Lead-doped crystals and their substitution energy and distance to the site's neighbours

The following table contains calculated values: the substitution energy and distance to the site's neighbours of 15 lead-doped crystals, obtained with PET-OMat-S+D3(BJ) in UPET 0.3.1.

```
crystal	crystal structure	defect	substitution energy (eV)	mean distance to neighbours (Å)
Bi4Sb2Te9	–	Pb-doped, sheet, cell of 30 atoms	-0.3	3.21
SbI3	R-3	Pb-doped, −0.5% biaxial strain in the (0001) plane, cell of 32 atoms	-0.5	3.18
SbAs3Te6	P2_1/m	Pb-doped, cell of 40 atoms	-0.3	3.12
Sb4Te3S3	–	Pb-doped, sheet, cell of 20 atoms	-0.4	3.06
BiSe	P-3m1	Pb-doped, cell of 36 atoms	-0.5	3.04
GaInCu2S4	I-4	Pb-doped, cell of 32 atoms	1.5	2.76
AlGa5Sb2As4	Cm	Pb-doped, cell of 24 atoms	1.5	2.76
Ga4TeSe2S	P3m1	Pb-doped, cell of 32 atoms	1.4	2.73
ZnS	P6_3mc	Pb-doped, cell of 32 atoms	2.1	2.71
GaInAsP	P3m1	Pb-doped, cell of 36 atoms	1.3	2.65
AlInP2	Cm	Pb-doped, cell of 32 atoms	2.2	2.62
Al2GaInP4	Pm	Pb-doped, cell of 32 atoms	1.3	2.58
ScN	zinc blende	Pb-doped, cell of 32 atoms	4.9	2.22
In2O3	R3m	Pb-doped, cell of 35 atoms	2.1	2.15
Sr2NbAlO6	Fm-3m	Pb-doped, cell of 40 atoms	7.9	2.12
```

The distance to the site's neighbours and the substitution energy tend to move in opposite directions: where the distance to the site's neighbours is larger, the substitution energy is usually lower. Pb-doped Bi4Sb2Te9 and Pb-doped BiSe form an exception: with distance to the site's neighbours values of 3.21 Å and 3.04 Å, the substitution energy of Pb-doped Bi4Sb2Te9 (−0.3 eV) is higher than that of Pb-doped BiSe (−0.5 eV). The 5 crystals that contain antimony have a mean distance to the site's neighbours of 3.07 Å, while the others have one of 2.56 Å. Of the crystals listed, Pb-doped Bi4Sb2Te9 has the largest distance to the site's neighbours, 3.21 Å, and Pb-doped Sr2NbAlO6 the smallest, 2.12 Å. Pb-doped In2O3 and Pb-doped Sr2NbAlO6 have nearly the same distance to the site's neighbours (2.15 Å and 2.12 Å) but clearly different substitution energies: 2.1 eV and 7.9 eV.

Defect energies are given for neutral defects, with atoms exchanged with the pure elements.